## Calculated band gaps of crystals that contain tungsten

The table below lists the band gaps of 7 crystals that contain tungsten, as calculated with evGW0@r2SCAN in VASP 6.6.1. Before the values were computed, the structures were relaxed with r2SCAN. No calculation is needed for the mean atomic mass, which is determined by the formula of each crystal.

```
crystal,structure,mean atomic mass (u),band gap (eV)
CaWO4,I4_1/a,47.99,6.634
WTeO6,R-3,50.93,3.752
W3MoO12,I4mm,52.47,1.203
MgWN2,P6_3/mmc,59.04,1.709
Mg3ZnW4N8,C2/m,61.61,1.320
MgZnW2N4,Imm2,64.17,1.111
MgZn3W4N8,C2/m,66.74,0.938
```

The band gap ranges from 0.938 eV for MgZn3W4N8 to 6.634 eV for CaWO4. Crystals with a larger band gap are generally found to have a lower mean atomic mass, although the trend is not followed in every case. If MgWN2 is compared with W3MoO12, the tendency is seen to be reversed. The band gap of MgWN2 (1.709 eV) is larger than that of W3MoO12 (1.203 eV), whereas its mean atomic mass (59.04 u) is higher than that of W3MoO12 (52.47 u). The table may be divided into the 3 crystals that contain oxygen and the others. The mean band gap is 3.863 eV in the first group and 1.270 eV in the second.

Calculations of this kind do not show whether all of these crystals can be made, and some of them exist only on paper.